For 13 crystals that contain oxygen, we calculated the band gaps with mBJ in VASP, and the results are gathered in the table below. The crystal structures were not relaxed with the same method. That step had already been done with r2SCAN. The mean atomic mass follows from the formula and does not depend on the calculations.

```
crystal                mean atomic mass (u)  band gap (eV)
SiGe3O8 (C2)                          31.16          6.521
NaNbO3 (R3c)                          32.78          3.629
GeSe2O6 (P2_1/c)                      36.29          5.709
Ga2O3 (C2/m)                          37.49          4.506
YNbO4 (C2/c)                          40.97          4.463
LuScAlInO6 (R3)                       45.77          5.356
LaLuAl2O6 (P-3m1)                     46.38          4.536
SnO2 (rutile)                         50.24          2.909
LaTiAlPbO6 (P4_2/mmc)                 51.70          2.579
BaNaZrBiO6 (P4/nmm)                   55.65          2.461
AlFeBi2O6 (R3)                        59.68          2.262
LuHfNO2 (Pmma)                        79.89          2.558
Ba3SiO (Pm-3m)                        91.21          0.000
```

SiGe3O8 has the largest band gap of the table, 6.521 eV. At the other end is Ba3SiO, with 0.000 eV. There is a general tendency for the mean atomic mass to be lower in crystals whose band gap is larger. Not every pair follows this. Although LuScAlInO6 has a larger band gap than NaNbO3 (5.356 eV against 3.629 eV), its mean atomic mass is higher (45.77 u against 32.78 u).